Calculated density of states near the Fermi level and defect formation energy for carbon interstitials

The table below covers 10 carbon interstitials. Its columns give the density of states near the Fermi level and defect formation energy. None of these values was measured. They come from PBE calculations in CP2K.

| crystal | crystal structure | defect | DOS within 0.4 eV of the Fermi level (states/eV per atom) | defect formation energy (eV) |
|---|---|---|---|---|
| Si2GeC | P-4m2 | C interstitial, cell of 33 atoms | 0.19 | 0.66 |
| HfTa4C5 | Immm | C interstitial, cell of 31 atoms | 0.28 | 4.79 |
| ZrTiSi4 | F222 | C interstitial, cell of 37 atoms | 0.31 | 1.81 |
| TaSiC2 | P6_3mc | C interstitial, cell of 33 atoms | 0.35 | 2.36 |
| Nb2AlC | P6_3/mmc | C interstitial, −0.75% biaxial strain in the (0001) plane, cell of 33 atoms | 0.37 | 1.09 |
| TaW3N4 | Amm2 | C interstitial, cell of 25 atoms | 0.38 | 3.39 |
| TaMoN2 | P-3m1 | C interstitial, cell of 33 atoms | 0.41 | 3.69 |
| Li | bcc | C interstitial, cell of 55 atoms | 0.45 | 1.79 |
| ScS | rock salt | C interstitial, cell of 33 atoms | 0.48 | 3.23 |
| Fe3N | P6_322 | C interstitial, cell of 25 atoms | 0.83 | 0.61 |

The C interstitial in HfTa4C5 has the highest defect formation energy in the table, at 4.79 eV. The C interstitial in Fe3N has the lowest defect formation energy, at 0.61 eV. The defect formation energy and the density of states near the Fermi level do not follow each other in any clear way in this set. The 4 crystals that contain tantalum have a mean defect formation energy of 3.56 eV. For the others the mean is 1.53 eV. The defects are neutral. Their energies are for atoms exchanged with the pure elements.